Calculated band gaps for crystals of space group R3m that contain germanium

The table below lists the band gaps of 6 crystals of space group R3m that contain germanium, calculated with r2SCAN in VASP 6.6.1. The starting point for these calculations was a set of structures already relaxed with LDA. The column for the mean atomic mass requires no calculation, as it is given by the formula of each crystal.

| crystal | mean atomic mass (u) | band gap (eV) |
|---|---|---|
| Pt4Si3Ge | 117 | 0.000 |
| SiGe9 | 68 | 0.667 |
| Si4Ge2SnC3 | 41 | 0.000 |
| HfSi4GeN8 | 34 | 2.125 |
| Si7Ge | 34 | 0.712 |
| Si4GeC5 | 25 | 1.524 |

The table suggests that the band gap generally runs against the mean atomic mass: crystals whose mean atomic mass is higher mostly have a band gap that is smaller. The tendency does not hold for SiGe9 and Si4Ge2SnC3. With a higher mean atomic mass (68 u against 41 u), SiGe9 still has a larger band gap (0.667 eV against 0.000 eV).